Minimum optical phonon frequency and lattice parameter a in a set of crystals with the fluorite structure

The table below lists the minimum optical phonon frequency and lattice parameter a of 9 crystals with the fluorite structure, as calculated with LDA in SIESTA.

| crystal | min. optical phonon at Γ (cm⁻¹) | a (Å) |
|---|---|---|
| SrF2 | 245 | 5.69 |
| PdSi2 | 250 | 5.73 |
| RuSi2 | 271 | 5.62 |
| HfH2 | 1145 | 4.64 |
| TiH2 | 1202 | 4.34 |
| CoSi2 | 352 | 5.28 |
| TiAl2 | 243 | 6.13 |
| NiAs2 | 172 | 5.77 |
| NiW2 | 131 | 5.67 |

A tendency can be seen in the table: a larger lattice parameter a mostly comes with a lower minimum optical phonon frequency. Compare PdSi2 with NiW2. The lattice parameter a is larger for PdSi2 (5.73 Å, against 5.67 Å), while the minimum optical phonon frequency of PdSi2 is higher (250 cm⁻¹, against 131 cm⁻¹).